Films with (100) faces: density of states near the Fermi level and work function

Values of density of states near the Fermi level and work function for 11 films with (100) faces. They were calculated in SIESTA with AM05. Before these calculations, all structures had been relaxed with PBE.

| crystal | crystal structure | film | DOS within 0.2 eV of the Fermi level (states/eV per atom) | work function (eV) |
|---|---|---|---|---|
| V2SO3(100) | – | 9 Å, S at the surface | 0.43 | 5.65 |
| NiSi(100) | Pnma | 10.3 Å | 0.41 | 4.67 |
| ZrTiSi2(100) | Pmn2_1 | 5.6 Å | 0.53 | 3.62 |
| Y2AlGe2Sn(100) | C2/m | 10.4 Å | 0.47 | 2.65 |
| Ta2Nb4C3(100) | C2/m | 8.1 Å | 0.90 | 3.11 |
| GaIn5Pt3(100) | I-4m2 | 4.5 Å | 0.65 | 4.09 |
| ZrNiP2(100) | P4/nmm | 3.6 Å | 0.48 | 4.24 |
| CrTeC(100) | Pmn2_1 | 6.8 Å | 0.30 | 4.24 |
| Ni2SiGe(100) | Pmn2_1 | 10.2 Å | 0.39 | 4.45 |
| NiPtSiGe(100) | P2_1 | 14.6 Å | 0.45 | 4.60 |
| Ti2SiC(100) | P2_1/m | 14.0 Å | 0.64 | 3.28 |

Work function ranges from 2.65 eV for Y2AlGe2Sn(100) to 5.65 eV for V2SO3(100). Work function and density of states near the Fermi level tend to move in opposite directions. Where the work function is larger, the density of states near the Fermi level is mostly lower. Compare GaIn5Pt3(100) with Y2AlGe2Sn(100). GaIn5Pt3(100) has the larger work function (4.09 eV against 2.65 eV), but its density of states near the Fermi level is higher (0.65 states/eV per atom against 0.47 states/eV per atom).